### Densities of states near the Fermi level in a set of crystals of space group Pm

I calculated the densities of states near the Fermi level of 8 crystals of space group Pm with WC in Quantum ESPRESSO and list the results in the table below. The geometries come from an earlier relaxation with PBEsol, not from the method used for the properties. Unlike the other columns, the mean atomic mass requires no calculation and is derived from the formula alone.

```
crystal     DOS within 0.2 eV of the Fermi level (states/eV per atom)  mean atomic mass (u)
HfCoNi2Si4                                                        0.5                  58.4
AgAuPdSn                                                          0.4                 132.5
HfNiRu2Si4                                                        0.3                  69.0
NiPdPt2Ge4                                                        0.3                 105.7
Ni4Si3Ge                                                          0.3                  49.0
Pt4Si3Ge                                                          0.2                 117.2
LiAgH2O2                                                          0.0                  24.8
Pd4Si3Ge                                                          0.2                  72.8
```

I find no clear relation between the mean atomic mass and the density of states near the Fermi level in this set. Of all entries, HfCoNi2Si4 has the highest density of states near the Fermi level (0.5 states/eV per atom) and LiAgH2O2 the lowest (0.0 states/eV per atom). Calculations of this type leave open whether each crystal can be made. Several of them are known only on paper.